HSE12 calculations with the unnamed plane-wave code were performed for 7 crystals that contain oxygen, and the resulting mean nearest-neighbour distance and band gap are given in the table.

| crystal | structure | mean nearest-neighbour distance (Å) | band gap (eV) |
|---|---|---|---|
| CaO | rock salt | 2.3949 | 5.8 |
| Y2O3 | P-3m1 | 2.2612 | 6.2 |
| Mg2VO3 | C2/m | 2.0886 | 3.5 |
| Ti3WO8 | Immm | 1.9410 | 0.0 |
| TeO3 | R-3c | 1.8959 | 3.6 |
| W18O49 | P2/m | 1.8672 | 0.0 |
| WSi3O8 | Immm | 1.7884 | 1.9 |

A broad positive correlation between band gap and mean nearest-neighbour distance is observed, with a larger band gap mostly going together with a larger mean nearest-neighbour distance. An exception is provided by WSi3O8 and Ti3WO8: WSi3O8 has the larger band gap (1.9 eV against 0.0 eV), yet its mean nearest-neighbour distance is smaller (1.7884 Å against 1.9410 Å). For the 3 crystals that contain tungsten, the band gap averages 0.6 eV, against 4.8 eV for all other entries.